Volume per atom and Poisson's ratio for a set of crystals that contain hafnium

Listed: volume per atom and Poisson's ratio of 9 crystals that contain hafnium, computed with MACE-MPA-0+D3(BJ) in MACE 0.3.16. The mean atomic mass is not a calculated result. It follows from the formula.

```
crystal      structure  volume per atom (Å³)  Poisson's ratio  mean atomic mass (u)
Hf4Se7S             Cm                 23.58           0.1904                108.23
HfSn3Se3S5          Pm                 23.15           0.2508                 77.65
Hf5SeS9           P3m1                 21.80           0.2574                 84.00
BaHfAs2O8        P-3m1                 16.49           0.2670                 49.47
Ba4Zr3HfO12      Im-3m                 15.04           0.2567                 59.67
Ba3Hf2SnO9       P-3m1                 14.51           0.2453                 68.78
Sr2HfPbO6         P4/m                 14.33           0.2645                 65.69
KHf2BiO6          Amm2                 14.24           0.2761                 70.11
SrCaHf2O6       P4/mmm                 13.79           0.2772                 58.07
```

SrCaHf2O6 has the highest Poisson's ratio in the table, at 0.2772. Hf4Se7S has the lowest, at 0.1904. A tendency is seen: as the volume per atom rises, the Poisson's ratio mostly falls. Against this trend, the Poisson's ratio of Hf5SeS9 (0.2574) is higher than that of Ba3Hf2SnO9 (0.2453), even though the volume per atom of Hf5SeS9 (21.80 Å³) is larger than that of Ba3Hf2SnO9 (14.51 Å³). A mean Poisson's ratio of 0.2329 is found for the 3 crystals that contain sulfur, against 0.2645 for the rest.